Crystals that contain platinum and their computed net spin moments per atom

Here we have 6 crystals that contain platinum. Their net spin moments per atom were computed with PBEsol, using PySCF. Before these calculations, the crystal structures were relaxed with a different method, PBE. The mean atomic mass simply comes from the formula and is not an output of the calculations.

| crystal | net moment per atom (μB) | mean atomic mass (u) |
|---|---|---|
| MnPtSe2 (P-3m1) | 0.0 | 101.99 |
| Al2CoPt (Heusler) | 0.3 | 76.99 |
| LaGdPt2Bi2 (P-4m2) | 1.2 | 184.05 |
| GdAgHgPt (F-43m) | 1.8 | 165.20 |
| GdCdHgPt (F-43m) | 1.8 | 166.33 |
| GdPtBi (half-Heusler) | 2.3 | 187.10 |

As a rule, crystals with a higher mean atomic mass here also have a larger net spin moment per atom, though not every pair follows it. The tendency does not hold for LaGdPt2Bi2 compared with GdAgHgPt. Although the mean atomic mass of LaGdPt2Bi2 is higher, at 184.05 u against 165.20 u, its net spin moment per atom of 1.2 μB is smaller than the 1.8 μB of GdAgHgPt.